This table gives calculated mean nearest-neighbour distance, effective electron mass and formation energy of 10 crystals that contain hafnium. The calculations were done with PBE+D3(BJ) in VASP.

| crystal | mean nearest-neighbour distance (Å) | electron mass (mₑ) | formation energy (eV/atom) |
|---|---|---|---|
| ZrHfSeS5 (Pm) | 2.38 | 0.3 | -1.328 |
| ZrHfSi2O8 (Pmm2) | 1.87 | 0.4 | -2.711 |
| ZrHf3Se2S6 (Pm) | 2.56 | 0.5 | -1.600 |
| HfPtSe2S2 (Pm) | 2.48 | 0.5 | -0.893 |
| HfSn4S10 (P-3m1) | 2.57 | 0.5 | -0.762 |
| Zr2HfSeS5 (P3m1) | 2.56 | 0.6 | -1.618 |
| HfSnS4 (P3m1) | 2.56 | 0.6 | -1.109 |
| ZrHfSn2S8 (P3m1) | 2.56 | 0.6 | -1.100 |
| HfIN (R-3m) | 2.44 | 1.0 | -1.646 |
| HfTiAs2Br2 (Pm) | 2.59 | 1.1 | -0.878 |

In general, the formation energy increases with the mean nearest-neighbour distance, though not in every case. ZrHf3Se2S6 and HfPtSe2S2 go against this. ZrHf3Se2S6 has the larger mean nearest-neighbour distance (2.56 Å against 2.48 Å), yet its formation energy, -1.600 eV/atom, is lower than that of HfPtSe2S2, -0.893 eV/atom. Splitting the table by whether the crystals contain zirconium gives a mean formation energy of -1.671 eV/atom for those 5 and -1.058 eV/atom for the others.

The calculations say nothing about whether all of these crystals can be prepared. A number of them are purely hypothetical so far.